Computed mean nearest-neighbour distance, formation energy, minimum optical phonon frequency and maximum zone-centre phonon frequency without LO shift of crystals of space group P2/m

The following table gives calculated mean nearest-neighbour distance, formation energy, minimum optical phonon frequency and maximum zone-centre phonon frequency without LO shift for 10 crystals of space group P2/m. The calculations used PBE as implemented in the unnamed plane-wave code.

```
crystal     mean nearest-neighbour distance (Å)  formation energy (eV/atom)  min. optical phonon at Γ (cm⁻¹)  max. phonon at Γ, no LO shift (cm⁻¹)
ZrHf3O8                                  2.1056                     -3.4202                               76                                762.48
HfW3O8                                   1.9980                     -2.1157                               65                                728.70
Y4P3F3                                   2.3550                     -2.3915                               18                                518.95
Y4As3F3                                  2.3882                     -2.3540                               31                                510.04
SiGe3                                    2.4302                      0.0284                               60                                437.75
Nb2S5                                    2.3430                     -0.6058                             -141                                382.73
NbVW2                                    2.7184                     -0.0415                              139                                274.72
BaMgCd4Sb4                               2.9796                     -0.3246                              -39                                155.34
BaCaCd4Sb4                               3.0002                     -0.5055                               40                                146.08
BaSrCd4Sb4                               3.0248                     -0.5368                               40                                133.29
```

SiGe3 shows the highest formation energy in the table (0.0284 eV/atom), while ZrHf3O8 shows the lowest formation energy (-3.4202 eV/atom). A higher maximum zone-centre phonon frequency without LO shift tends to go with a lower formation energy, although not in every case.

SiGe3 has a higher maximum zone-centre phonon frequency without LO shift than BaSrCd4Sb4 (437.75 cm⁻¹ against 133.29 cm⁻¹), yet its formation energy is higher, at 0.0284 eV/atom against -0.5368 eV/atom. Likewise, NbVW2 and BaCaCd4Sb4 do not follow the pattern. With 274.72 cm⁻¹, NbVW2 has the higher maximum zone-centre phonon frequency without LO shift of the two, compared with 146.08 cm⁻¹ for BaCaCd4Sb4, yet the formation energy of NbVW2 (-0.0415 eV/atom) is higher than that of BaCaCd4Sb4 (-0.5055 eV/atom). The mean formation energy is -0.4556 eV/atom for the 3 crystals that contain cadmium and -1.5572 eV/atom for all other crystals in the table. Replacing one element by the heavier members of its group lowers the formation energy at every step: BaMgCd4Sb4 -0.3246 eV/atom, BaCaCd4Sb4 -0.5055 eV/atom, BaSrCd4Sb4 -0.5368 eV/atom. Following common practice, the table gives imaginary phonon frequencies as negative numbers. A structure with such a frequency is not stable in the form shown.